Calculated values of surface energy and work function are given for 8 films that contain germanium. All calculations were carried out in VASP at the PBEsol level.

```
crystal	crystal structure	film	surface energy (J/m²)	work function (eV)
ZrGe2(010)	Cmcm	22.3 Å	1.44	4.3
TaMoSi2Ge2(100)	C2/m	16.3 Å	1.93	4.2
Ti2SiGe3(001)	P2/c	4.3 Å	1.66	3.9
Si2Ge3C(100)	Imm2	5.4 Å	0.95	4.9
SiGeSn2(010)	Cm	8.3 Å	0.65	4.4
Ti2Ni2SiGe(010)	P2_1/m	3.7 Å	2.32	4.5
NiRuGe2(100)	Pmn2_1	7.9 Å	1.85	4.6
NiPdGe2(010)	Pmn2_1	16.7 Å	1.69	4.7
```

At the upper end of the range of surface energy lies Ti2Ni2SiGe(010) with 2.32 J/m². At the lower end lies SiGeSn2(010) with 0.65 J/m². No clear relation between the surface energy and the work function is seen in this table. When the table is divided into the 3 crystals that contain nickel and the rest, mean values of the surface energy of 1.95 J/m² and 1.33 J/m² are found.